### Mean nearest-neighbour distance, band gap and electron affinity across a set of films that contain chlorine

The workflow computed mean nearest-neighbour distance, band gap and electron affinity for 12 films that contain chlorine. It used PBE as the method and VASP 6.6.1 as the program. The results are collected in the following table.

```
crystal         crystal structure                     film  mean nearest-neighbour distance (Å)  band gap (eV)  electron affinity (eV)
LiYNCl(11-20)                 R3m                    3.5 Å                                2.131            1.9                   1.783
CuCl(11-20)              wurtzite                    5.7 Å                                2.240            2.2                   3.382
Ca2ClF3(010)                    –   8 Å, Cl at the surface                                2.347            3.5                   3.358
Cs2SnCl6(100)               Fm-3m                   11.4 Å                                2.740            2.7                   4.467
AgCl(001)               rock salt                   11.2 Å                                2.771            1.1                   4.493
BaClF(100)                 P4/nmm                   11.1 Å                                2.785            5.0                   1.187
LaCl3(0001)                     –   9 Å, Cl at the surface                                2.813            3.6                   3.566
Sn2SbCl(11-20)               R-3m                    4.5 Å                                2.828            0.5                   3.911
KNa2Cl3(110)                    –   8 Å, Na at the surface                                3.096            3.4                   2.636
CsRbICl(11-20)                R3m                    5.1 Å                                3.288            3.7                   1.573
Rb2BrCl(110)               P4/mmm                    5.8 Å                                3.402            3.9                   1.540
CsCl(001)                       –  11 Å, Cs at the surface                                3.508            4.6                   1.156
```

Sorting by electron affinity gives a rough picture of the band gap. Crystals with a larger electron affinity mostly have a smaller band gap. The tendency does not hold for every pair. For LaCl3(0001), the electron affinity is larger than for LiYNCl(11-20) (3.566 eV and 1.783 eV), but the band gap is larger (3.6 eV and 1.9 eV).